# Calculated density of states near the Fermi level and maximum shift of a host atom for point defects in crystals that contain aluminium

So what we're looking at is density of states near the Fermi level and maximum shift of a host atom for 10 point defects in crystals that contain aluminium, all calculated with PBE in VASP 6.6.1.

\begin{tabular}{lrrrr}
\hline
crystal & crystal structure & defect & DOS within 0.4 eV of the Fermi level (states/eV per atom) & max. shift of a host atom (Å) \\
\hline
AlInBAs3 & P3m1 & O interstitial, cell of 25 atoms & 0.070 & 0.505 \\
AlGa3AsN3 & P3m1 & N-on-As antisite, cell of 32 atoms & 0.095 & 0.189 \\
Al3CuPt & P3m1 & Cu vacancy, cell of 29 atoms & 0.233 & 0.113 \\
Al2NiCu & P4/mmm & Al-on-Ni antisite, cell of 32 atoms & 0.235 & 0.112 \\
AlInSbN & P3m1 & H interstitial, cell of 37 atoms & 0.244 & 0.598 \\
Hf5Al2C3 & R-3m & Hf interstitial, cell of 31 atoms & 0.301 & 2.545 \\
Al2Cu & I4/mcm & Cu vacancy, cell of 23 atoms & 0.373 & 0.082 \\
TiAlC2 & R-3m & Al-on-Ti antisite, cell of 28 atoms & 0.441 & 0.023 \\
Ti3Al2Mo3C4 & P3m1 & Ti vacancy (site 1 of 3), cell of 47 atoms & 0.466 & 0.059 \\
TiNb3Al2C2 & P3m1 & C vacancy (next to 3 Nb and 3 Ti), cell of 31 atoms & 0.479 & 0.056 \\
\hline
\end{tabular}

If you sort by density of states near the Fermi level, the maximum shift of a host atom mostly goes down, so a higher density of states near the Fermi level tends to come with a smaller maximum shift of a host atom. If you compare the Hf interstitial in Hf5Al2C3 with the N-on-As antisite in AlGa3AsN3, it goes against the trend. The Hf interstitial in Hf5Al2C3 has the higher density of states near the Fermi level (0.301 states/eV per atom against 0.095 states/eV per atom), and still its maximum shift of a host atom (2.545 Å) is larger than that of the N-on-As antisite in AlGa3AsN3 (0.189 Å). Likewise for the H interstitial in AlInSbN and the Cu vacancy in Al3CuPt: the H interstitial in AlInSbN comes with the higher density of states near the Fermi level (0.244 states/eV per atom versus 0.233 states/eV per atom), and still the maximum shift of a host atom of the H interstitial in AlInSbN is larger than that of the Cu vacancy in Al3CuPt, 0.598 Å as opposed to 0.113 Å. For density of states near the Fermi level, the two ends are the C vacancy in TiNb3Al2C2 at 0.479 states/eV per atom and the O interstitial in AlInBAs3 at 0.070 states/eV per atom.